Change in volume per atom and substitution energy of magnesium-doped crystals

For 9 magnesium-doped crystals, the table gives the change in volume per atom and substitution energy as obtained from PBEsol calculations carried out with GPAW.

```
crystal    crystal structure                                                               defect  change in volume (%)  substitution energy (eV)
Cu2ZnSnS4                I-4                                           Mg-doped, cell of 32 atoms                  1.00                     -1.09
LiC                     Immm                                           Mg-doped, cell of 32 atoms                 -0.34                      0.96
In3Sb2As                P3m1                                           Mg-doped, cell of 24 atoms                 -0.74                      0.02
KCd13                  Fm-3c                                           Mg-doped, cell of 28 atoms                 -0.40                     -0.24
Si15Ge                  P3m1                                           Mg-doped, cell of 48 atoms                  1.07                      2.21
LuInAu2              Heusler                                           Mg-doped, cell of 32 atoms                 -0.24                     -0.47
GaCuSe2                I-42d  Mg-doped, −1.6% biaxial strain in the (001) plane, cell of 32 atoms                  2.17                     -0.52
Li                       hcp                                           Mg-doped, cell of 48 atoms                 -0.06                     -0.11
GaAlAs2                 P3m1                                           Mg-doped, cell of 32 atoms                  0.82                      0.73
```

Of the crystals listed, Mg-doped GaCuSe2 has the largest change in volume per atom, 2.17 %, and Mg-doped In3Sb2As the smallest, -0.74 %. No clear trend links the change in volume per atom to the substitution energy among the entries listed.

We treat the defects as neutral and give their energies for the exchange of atoms with the pure elements.